# Crystals that contain oxygen compared by band gap and shear modulus

This table gives calculated values of the band gap and shear modulus for 8 crystals that contain oxygen, obtained with PBE in VASP.

| crystal | structure | band gap (eV) | shear modulus (GPa) |
|---|---|---|---|
| Na8SO3 | Pm-3m | 1.7 | 22.4 |
| KAuSeO6 | P312 | 1.5 | 26.5 |
| MgO | Pm-3n | 2.9 | 34.6 |
| PbO2 | rutile | 0.0 | 42.8 |
| ZrGeO4 | Pmmm | 0.8 | 93.2 |
| TaVO4 | Cmmm | 0.0 | 93.6 |
| ZnAl2O4 | spinel | 3.8 | 99.4 |
| HfSi2SnO8 | Pmmm | 1.7 | 108.8 |

In this set of crystals, shear modulus and band gap appear to be unrelated.